**Table: surface energy, band gap and ionisation energy, films that contain oxygen**

Below are 9 films that contain oxygen with their surface energy, band gap and ionisation energy. All values were calculated in Quantum ESPRESSO at the LDA level.

```
crystal           crystal structure    film  surface energy (J/m²)  band gap (eV)  ionisation energy (eV)
RbLiO(11-20)               P6_3/mmc   6.8 Å                    0.6           1.16                   2.292
ScInCu2O4(11-20)              P-3m1   6.4 Å                    1.1           0.64                   4.811
LaYO3(010)                   P2_1/m   3.7 Å                    1.2           3.13                   4.877
Ag2O(111)                     Pn-3m  10.7 Å                    0.7           0.44                   5.280
LiGaO2(11-20)                  R-3m   4.3 Å                    2.0           2.05                   5.752
GaInO3(10-10)              P6_3/mmc   8.6 Å                    1.2           1.27                   6.420
InHO2(100)                   Pmn2_1   9.8 Å                    1.4           1.82                   6.800
SiO2(100)                  P4_12_12   7.4 Å                    0.6           5.62                   8.141
TiO2(010)                      Pnma   3.7 Å                    0.5           3.52                   8.142
```

- Where the band gap is larger, the ionisation energy tends to be higher as well.
- The trend fails for LaYO3(010) and GaInO3(10-10). Although the band gap of LaYO3(010) is larger (3.13 eV, against 1.27 eV), its ionisation energy is lower, at 4.877 eV against 6.420 eV.
- Averaged over the 3 crystals that contain indium, the band gap is 1.24 eV. The remaining crystals average 2.65 eV.